**Calculated formation energy and maximum atomic spin moment for crystals that contain sodium**

For 11 crystals that contain sodium, I calculated formation energy and maximum atomic spin moment with PBEsol in the unnamed plane-wave code, and the table collects them.

| crystal | structure | formation energy (eV/atom) | max. spin moment of an atom (μB) |
|---|---|---|---|
| NaCr3N | P-4m2 | 0.358 | 2.1 |
| NaFe4Sb12 | Im-3 | −0.122 | 0.7 |
| NaVSe2 | R-3m | −0.840 | 1.8 |
| Na2NiCl4 | I4_1/amd | −1.202 | 1.4 |
| Na2Cu2MoO6 | C2/m | −1.377 | 0.5 |
| NaCrO2 | R-3m | −1.915 | 2.4 |
| NaCr2CuF8 | Immm | −2.325 | 2.4 |
| KNaFeF4 | I4mm | −2.330 | 3.2 |
| NaZr2FeO6 | Amm2 | −2.383 | 3.5 |
| Cs4NaLiCo2F12 | R3m | −2.447 | 3.0 |
| KNaCr2F8 | Immm | −2.647 | 2.3 |

The highest formation energy in the table belongs to NaCr3N at 0.358 eV/atom, and the lowest to KNaCr2F8 at −2.647 eV/atom. Crystals with a larger maximum atomic spin moment mostly have a lower formation energy, though not in every case. NaCr3N goes against this: its maximum atomic spin moment is larger than that of Na2Cu2MoO6 (2.1 μB against 0.5 μB), yet its formation energy is higher, 0.358 eV/atom against −1.377 eV/atom.

Some of the crystals listed exist only on paper, and calculations of this kind do not settle whether all of them can be made.